Crystals of space group Fm-3m compared by Poisson's ratio and volume per atom

Collected below are 12 crystals of space group Fm-3m and their Poisson's ratio and volume per atom, each value the result of a PBEsol calculation in VASP 6.6.1.

| crystal | Poisson's ratio | volume per atom (Å³) |
|---|---|---|
| K3Na | 0.35 | 60.4 |
| SrLi3 | 0.44 | 29.4 |
| Y6AlGaC2 | 0.19 | 22.4 |
| Cs2InAgF6 | 0.37 | 18.3 |
| CaSiF6 | 0.32 | 15.3 |
| Ba2TaSnO6 | 0.29 | 14.9 |
| BaCaZr2O6 | 0.26 | 14.3 |
| Cs2NbSbO6 | 0.21 | 13.8 |
| Rb2TaNbO6 | 0.23 | 13.1 |
| Cu6AuPd | 0.33 | 12.5 |
| Ag2SiF6 | 0.41 | 12.3 |
| Fe3W | 0.36 | 12.0 |

Looking at Poisson's ratio alone, SrLi3 leads with 0.44, and Y6AlGaC2 trails with 0.19. Set side by side, the volumes per atom and Poisson's ratios in the table do not follow each other in any obvious way. The 4 crystals that contain oxygen have a mean Poisson's ratio of 0.25, the others one of 0.35.